The table below lists the c-axis product of resistivity and mean free path, basal-plane Drude plasma energy and density of 6 crystals that contain silver, all calculated with PBEsol in VASP.

| crystal | structure | c-axis product of resistivity and mean free path (×10⁻¹⁶ Ω m²) | basal-plane Drude plasma energy (eV) | density (g/cm³) |
|---|---|---|---|---|
| Ag3Ir | P-6m2 | 15.1 | 7.58 | 13.565 |
| Co2NiAg | R3m | 11.6 | 6.27 | 9.788 |
| NiCu2Ag | P4mm | 9.5 | 5.86 | 9.818 |
| Ag2H | CdI2 type | 10.8 | 5.76 | 9.969 |
| Ag2AuSn | P3m1 | 11.8 | 8.84 | 11.732 |
| TiAl2Ag | I-4m2 | 7.4 | 4.20 | 5.454 |

The highest density in the table belongs to Ag3Ir, at 13.565 g/cm³, while TiAl2Ag has the lowest, at 5.454 g/cm³. There is a general tendency for the c-axis product of resistivity and mean free path to be larger where the density is higher. A counterexample is NiCu2Ag, whose density (9.818 g/cm³) is higher than that of Co2NiAg (9.788 g/cm³) but whose c-axis product of resistivity and mean free path (9.5 ×10⁻¹⁶ Ω m²) is smaller than the value for Co2NiAg (11.6 ×10⁻¹⁶ Ω m²).